Poisson's ratio, band gap and Debye temperature of crystals of space group I4/mmm that contain hydrogen, calculated values

I computed the Poisson's ratio, band gap and Debye temperature for 9 crystals of space group I4/mmm that contain hydrogen with PBEsol, using GPAW 26.7.0, and collect the results in the following table.

| crystal | Poisson's ratio | band gap (eV) | elastic Debye temperature (K) |
|---|---|---|---|
| Na2PtH4 | 0.277 | 2.0 | 243.3 |
| ZrH2 | 0.390 | 0.0 | 392.2 |
| K2PtH4 | 0.290 | 2.6 | 196.0 |
| HfH2 | 0.398 | 0.0 | 282.6 |
| K2Na2HCl3 | 0.259 | 3.9 | 282.3 |
| K2MgH2F2 | 0.237 | 4.5 | 416.1 |
| Rb2PtH4 | 0.305 | 2.5 | 156.0 |
| Li2NiH4 | 0.302 | 0.4 | 460.9 |
| TiH2 | 0.419 | 0.0 | 454.0 |

In most cases, the crystal with the larger band gap has the lower Poisson's ratio. One counterexample is K2PtH4 compared with Na2PtH4. Its band gap is larger (2.6 eV versus 2.0 eV), while its Poisson's ratio is higher (0.290 versus 0.277). I average the band gap separately: 3.7 eV for the 3 crystals that contain potassium, and 0.8 eV for the rest.